In the unnamed code, with r2SCAN, the volume per atom, density and band gap were calculated for 9 crystals of space group P6_3mc, and the table reports the results. Mean atomic masses in the table follow directly from the formulas and are not results of the calculations.

```
crystal  volume per atom (Å³)  mean atomic mass (u)  density (g/cm³)  band gap (eV)
H4NF                    10.14                  6.17            1.011           6.56
AlN                     10.42                 20.49            3.266           4.67
BN                       5.89                 12.41            3.501           6.08
ZnS                     19.57                 48.72            4.134           2.72
NaFeN                   12.42                 30.95            4.137           0.55
SnO                     21.61                 67.35            5.175           1.67
CdSe                    28.86                 95.69            5.506           1.07
ZnO                     11.80                 40.69            5.725           1.18
GaN                     11.37                 41.87            6.113           2.26
```

Crystals with a higher mean atomic mass mostly have a larger volume per atom as well. With a mean atomic mass of 41.87 u, GaN exceeds NaFeN (30.95 u) in this respect, yet the volume per atom of GaN, 11.37 Å³, is smaller than that of NaFeN, 12.42 Å³.